**Crystals of space group P3m1: calculated formation energies**

Here we compare 10 crystals of space group P3m1 in terms of their formation energies. The values were computed with PBE, using GPAW 26.7.0. The mean atomic mass column needs no calculation, since it is fixed by the formula of each crystal.

<table>
<tr><th>crystal</th><th>formation energy (eV/atom)</th><th>mean atomic mass (u)</th></tr>
<tr><td>Au2BrCl</td><td>0.0651</td><td>127.3</td></tr>
<tr><td>Sr2In2SnPb</td><td>−0.4374</td><td>121.8</td></tr>
<tr><td>Zn5CuTe6</td><td>−0.3773</td><td>96.3</td></tr>
<tr><td>Co2NiIr</td><td>0.0594</td><td>92.2</td></tr>
<tr><td>AlBiAsP</td><td>−0.1214</td><td>85.5</td></tr>
<tr><td>TiTaC</td><td>−0.6280</td><td>80.3</td></tr>
<tr><td>LuScBi2O6</td><td>−2.1875</td><td>73.4</td></tr>
<tr><td>TiGeSnC</td><td>0.4720</td><td>62.8</td></tr>
<tr><td>SiGe</td><td>0.0319</td><td>50.4</td></tr>
<tr><td>SiSn3O8</td><td>−1.5394</td><td>42.7</td></tr>
</table>

The formation energy does not follow the mean atomic mass in any recognisable way across this set. The formation energy is highest for TiGeSnC (0.4720 eV/atom) and lowest for LuScBi2O6 (−2.1875 eV/atom).